For 20 crystals of space group P3m1 we calculated the density and volume per atom with GFN1-xTB, using tblite 0.8.0, and collected the results in the table below. Unlike the other columns, the mean atomic mass does not come from the calculations but from the formula of each crystal.

```
crystal       density (g/cm³)  mean atomic mass (u)  volume per atom (Å³)
SiSn5                    5.39                   104                  31.9
In6SbP5                  4.83                    80                  27.7
SiSn                     4.52                    73                  27.0
SiGe15                   4.79                    70                  24.2
Si5Ge6Sn                 4.03                    58                  23.9
Si5Ge2Sn                 3.57                    51                  23.5
AlGa3In2P6               3.88                    54                  23.2
AlGa2As3                 4.66                    65                  23.2
Al2GaInAs2P2             4.11                    56                  22.7
AlGa2As2P                4.23                    58                  22.7
Al6AsP5                  2.53                    33                  21.5
Al3Ga2BAs6               4.50                    57                  21.0
Si4Ge3C                  3.55                    43                  20.0
Si5Ge5C2                 3.77                    44                  19.3
W3MoSe7S                 9.08                   103                  18.8
ZrW2S6                   6.58                    72                  18.3
W2SeS3                   8.61                    90                  17.4
Si5Ge3SnC3               4.15                    43                  17.1
TiW2MoS8                 6.23                    64                  17.1
Si3Ge2C5                 4.11                    29                  11.7
```

As a rule, the mean atomic mass is higher where the density is higher. This is a tendency, not a strict law. Si3Ge2C5 and Si5Ge2Sn are an example where the tendency fails: the density of Si3Ge2C5 is higher (4.11 g/cm³ against 3.57 g/cm³), and still its mean atomic mass, 29 u, is lower than the 51 u found for Si5Ge2Sn. The lower density of Si5Ge2Sn comes from the space its atoms occupy. Its volume per atom is 23.5 Å³, while for Si3Ge2C5 it is 11.7 Å³, and this outweighs the heavier atoms of Si5Ge2Sn. Likewise, the density of TiW2MoS8 (6.23 g/cm³) is higher than the density of SiSn (4.52 g/cm³), whereas the mean atomic mass of TiW2MoS8 (64 u) is lower than that of SiSn (73 u). With a volume per atom of 27.0 Å³ against 17.1 Å³, SiSn is less dense than TiW2MoS8 even though its atoms are heavier on average. Of the crystals listed, W3MoSe7S has the highest density (9.08 g/cm³) and Al6AsP5 the lowest (2.53 g/cm³). On average, the density is 7.62 g/cm³ for the 4 crystals that contain sulfur, and 4.16 g/cm³ for the rest.